For 6 crystals that contain germanium we calculated the density of states near the Fermi level, density, formation energy and volume per atom with PBE, running VASP 6.6.1, and the results are summarised below.

```
crystal	structure	DOS within 0.2 eV of the Fermi level (states/eV per atom)	density (g/cm³)	formation energy (eV/atom)	volume per atom (Å³)
ZrTi2Si2Ge	Cmmm	0.569	5.340	-0.50	16.36
CoPt3Si3Ge	Pm	0.304	11.278	-0.59	14.74
Co2NiGe6	P-3m1	0.359	7.345	-0.16	15.38
SiGe4Sn5	R3m	0.161	5.082	0.11	29.81
TaSi4Ge4C	R3m	0.358	4.997	0.37	19.80
Ge4SnC3	P3m1	0.225	5.714	0.68	16.17
```

The density generally runs against the volume per atom: where one is larger, the other is usually lower. The tendency does not hold for SiGe4Sn5 against TaSi4Ge4C: the volume per atom is larger for SiGe4Sn5 (29.81 Å³ against 19.80 Å³), whereas its density is higher (5.082 g/cm³ against 4.997 g/cm³). The largest volume per atom belongs to SiGe4Sn5 (29.81 Å³), the smallest volume per atom to CoPt3Si3Ge (14.74 Å³).

These calculations say nothing about whether every crystal here can be made, and some are known only on paper.